Listed below are 16 point defects in crystals that contain silicon together with their defect formation energy and density of states near the Fermi level. All values were calculated with PBEsol using SIESTA 5.4.2.

```
crystal       crystal structure                                                                       defect  defect formation energy (eV)  DOS within 0.4 eV of the Fermi level (states/eV per atom)
Zr2V2SiGe                  P4mm                            Ge-on-Zr antisite (5-fold site), cell of 24 atoms                         3.481                                                      0.579
Ti3Pd3Pt2Si8                 Pm             Si vacancy (next to 3 Pd, 2 Pt, 5 Si and 3 Ti), cell of 31 atoms                         1.062                                                      0.501
TiTaSi4                    Amm2                                          Ta-on-Ti antisite, cell of 30 atoms                         1.034                                                      0.415
HfTiSi4                    Amm2                            Ti-on-Si antisite (site 3 of 4), cell of 30 atoms                         1.334                                                      0.376
Si4GeSn5                    R3m                                            Ge interstitial, cell of 31 atoms                         1.166                                                      0.356
ZrTiSi4                    P2/c                                             O interstitial, cell of 37 atoms                        −1.607                                                      0.331
NiPdSi4                    R-3m                                                 Ni vacancy, cell of 23 atoms                         2.288                                                      0.323
Ta2Si3C5                    R3m                                            Li interstitial, cell of 41 atoms                         0.370                                                      0.270
WSi2                     I4/mmm  Si-on-W antisite, −3.6% biaxial strain in the (001) plane, cell of 27 atoms                         5.213                                                      0.240
Be2Si2As3P                   Pm                          Si vacancy (next to 3 As and 1 P), cell of 31 atoms                         2.464                                                      0.235
MoSiGe                     I4mm                                             C interstitial, cell of 28 atoms                         4.041                                                      0.223
Si5GeSnC5                  P3m1                                    C vacancy (site 3 of 5), cell of 35 atoms                         2.423                                                      0.213
Pt10Si2SnPb                Pmmm                                          Sn-on-Si antisite, cell of 28 atoms                         2.570                                                      0.208
Si3GeC2                    P3m1                                            Si interstitial, cell of 25 atoms                         0.677                                                      0.196
MoSi2                    I4/mmm                                             O interstitial, cell of 28 atoms                         1.873                                                      0.173
WSiGe                      Cmmm                          W vacancy (next to 4 Ge and 6 Si), cell of 35 atoms                         2.398                                                      0.165
```

Among the listed crystals, the defect formation energy is highest for the Si-on-W antisite in WSi2, at 5.213 eV, and lowest for the O interstitial in ZrTiSi4, at −1.607 eV. No clear relation between defect formation energy and density of states near the Fermi level is seen in this table. The 4 crystals that contain titanium have a mean defect formation energy of 0.456 eV, the others one of 2.414 eV.

Only neutral defects are considered, and atoms are taken to be exchanged with the pure elements in the energies given.